# Computed minimum direct gaps for crystals of space group Fm-3m

The minimum direct gaps below are computed values. We got them with PBEsol in CP2K 2026.2, for 8 crystals of space group Fm-3m. The structures weren't relaxed with the same method. That was done beforehand with r2SCAN. The mean atomic mass isn't a calculated result. It follows straight from the formula.

| crystal | minimum direct gap (eV) | mean atomic mass (u) |
|---|---|---|
| Sr2ZrGeO6 | 4.211 | 44 |
| Sr2ZrSnO6 | 4.021 | 48 |
| Sr6HfO8 | 3.585 | 55 |
| Ba2LiReO6 | 2.042 | 56 |
| Sr2ZrPbO6 | 2.756 | 57 |
| TiSnPb2O6 | 2.463 | 68 |
| Cs2LiBiCl6 | 3.872 | 69 |
| Rb2PdBr6 | 0.417 | 84 |

Now compare the minimum direct gap with the mean atomic mass. A larger minimum direct gap mostly comes with a lower mean atomic mass. But look at Cs2LiBiCl6 and Ba2LiReO6. Cs2LiBiCl6 has the larger minimum direct gap, 3.872 eV against 2.042 eV. Yet its mean atomic mass is higher: 69 u against 56 u. Follow one element down its group: Sr2ZrGeO6 4.211 eV, Sr2ZrSnO6 4.021 eV, Sr2ZrPbO6 2.756 eV. The minimum direct gap decreases at every step. Now group them. Crystals that contain strontium: 4 of them, mean minimum direct gap 3.643 eV. All the others: mean minimum direct gap 2.199 eV.